**Crystals of four elements: volume per atom, formation energy and density of states near the Fermi level**

optB88-vdW calculations in SIESTA gave the volume per atom, formation energy and density of states near the Fermi level listed here for 12 crystals of four elements.

```json
[
  {"crystal": "Ca2TiMoO6", "structure": "Fm-3m", "volume per atom (Å³)": 11.959, "formation energy (eV/atom)": -3.1938, "DOS within 0.2 eV of the Fermi level (states/eV per atom)": 0.33},
  {"crystal": "Ti2NiCN2", "structure": "P3m1", "volume per atom (Å³)": 10.208, "formation energy (eV/atom)": -1.0833, "DOS within 0.2 eV of the Fermi level (states/eV per atom)": 0.52},
  {"crystal": "ZrNbTe2S2", "structure": "P-6m2", "volume per atom (Å³)": 24.575, "formation energy (eV/atom)": -0.9466, "DOS within 0.2 eV of the Fermi level (states/eV per atom)": 0.97},
  {"crystal": "Ni2SBr2O", "structure": "Pmm2", "volume per atom (Å³)": 18.350, "formation energy (eV/atom)": -0.7269, "DOS within 0.2 eV of the Fermi level (states/eV per atom)": 0.50},
  {"crystal": "ZrTiNi4Si4", "structure": "Cmmm", "volume per atom (Å³)": 13.575, "formation energy (eV/atom)": -0.6569, "DOS within 0.2 eV of the Fermi level (states/eV per atom)": 0.69},
  {"crystal": "GaSbTeSe2", "structure": "Cm", "volume per atom (Å³)": 27.706, "formation energy (eV/atom)": -0.2913, "DOS within 0.2 eV of the Fermi level (states/eV per atom)": 0.14},
  {"crystal": "LiMgAgSn", "structure": "F-43m", "volume per atom (Å³)": 19.287, "formation energy (eV/atom)": -0.2545, "DOS within 0.2 eV of the Fermi level (states/eV per atom)": 0.20},
  {"crystal": "AlNiRhIr", "structure": "R3m", "volume per atom (Å³)": 13.673, "formation energy (eV/atom)": -0.2478, "DOS within 0.2 eV of the Fermi level (states/eV per atom)": 1.34},
  {"crystal": "HfWSiGe", "structure": "P2_1/m", "volume per atom (Å³)": 16.727, "formation energy (eV/atom)": -0.1308, "DOS within 0.2 eV of the Fermi level (states/eV per atom)": 0.47},
  {"crystal": "Ga3SbAsP3", "structure": "Cm", "volume per atom (Å³)": 23.418, "formation energy (eV/atom)": -0.1145, "DOS within 0.2 eV of the Fermi level (states/eV per atom)": 0.08},
  {"crystal": "LiScZn4Ge4", "structure": "P4mm", "volume per atom (Å³)": 18.759, "formation energy (eV/atom)": -0.0945, "DOS within 0.2 eV of the Fermi level (states/eV per atom)": 0.34},
  {"crystal": "GaAgTeSe", "structure": "R3m", "volume per atom (Å³)": 26.232, "formation energy (eV/atom)": -0.0344, "DOS within 0.2 eV of the Fermi level (states/eV per atom)": 0.73}
]
```

The density of states near the Fermi level ranges from 0.08 states/eV per atom for Ga3SbAsP3 to 1.34 states/eV per atom for AlNiRhIr. There is no clear link between volume per atom and density of states near the Fermi level here. Compare ZrTiNi4Si4 and AlNiRhIr: nearly equal volume per atom (13.575 Å³, 13.673 Å³), clearly different density of states near the Fermi level (0.69 states/eV per atom, 1.34 states/eV per atom).